# Crystals that contain carbon: volume per atom, density and density of states near the Fermi level

We calculated the volume per atom, density and density of states near the Fermi level of 12 crystals that contain carbon with PBE, using CP2K 2026.2. The results are summarized in the table.

| crystal | structure | volume per atom (Å³) | density (g/cm³) | DOS within 0.2 eV of the Fermi level (states/eV per atom) |
|---|---|---|---|---|
| MgNi3C | Pm-3m | 11.18 | 6.31 | 0.89 |
| V2SiC | R-3m | 11.62 | 5.07 | 1.02 |
| Ti2CN | R3m | 12.63 | 4.00 | 0.42 |
| Zr4C3N | Pm-3m | 12.76 | 6.75 | 0.20 |
| TaAlSiC | R3m | 13.23 | 7.79 | 0.27 |
| V2InC | P6_3/mmc | 13.48 | 7.04 | 0.67 |
| TiWGeC | R3m | 13.66 | 9.61 | 0.62 |
| TiNbC | R3m | 13.71 | 6.17 | 0.75 |
| HfTaC | P3m1 | 14.98 | 13.73 | 0.95 |
| Ga4C | P-43m | 16.85 | 5.73 | 0.32 |
| Hf2SnC | P6_3/mmc | 17.61 | 11.50 | 0.37 |
| Si2Sn3C3 | Amm2 | 18.84 | 4.94 | 0.37 |

No clear trend links the density to the volume per atom in the data shown. The density of a crystal follows from two numbers: the mean atomic mass and the volume per atom. Dividing the first, in u, by the second, in Å³, and multiplying by 1.6605 gives g/cm³. Among these crystals, HfTaC has the highest density (13.73 g/cm³) and Ti2CN the lowest (4.00 g/cm³).